**Table of band gaps: crystals that contain sodium**

This table holds calculated band gaps for 10 crystals that contain sodium. The calculations were done in VASP 6.6.1 at the HSE06+D3(BJ) level. Structural relaxation was done beforehand, with r2SCAN. Unlike the other columns, the mean atomic mass is taken from the formula, not from the calculations.

| crystal | structure | band gap (eV) | mean atomic mass (u) |
|---|---|---|---|
| Na3PO4 | Pnma | 5.7 | 20.5 |
| NaBiS2 | I4_1/amd | 1.2 | 74.0 |
| NaBiS2 | R-3m | 2.1 | 74.0 |
| Na4SeSO8 | F222 | 5.9 | 23.6 |
| NaBiS2 | Fdd2 | 1.7 | 74.0 |
| Na2BiSbO6 | R3 | 3.1 | 47.3 |
| NaInF2 | R-3m | 0.0 | 44.0 |
| NaZnAs | half-Heusler | 0.7 | 54.4 |
| NaHF2 | R-3m | 9.3 | 15.5 |
| NaSbO3 | R-3 | 4.6 | 38.5 |

There is a tendency for the mean atomic mass to be lower when the band gap is larger. The tendency does not hold for NaBiS2 (R-3m) and NaInF2. With 2.1 eV against 0.0 eV, NaBiS2 (R-3m) has the larger band gap, but with 74.0 u against 44.0 u, its mean atomic mass is higher. The largest band gap in the table belongs to NaHF2, at 9.3 eV. The smallest belongs to NaInF2, at 0.0 eV.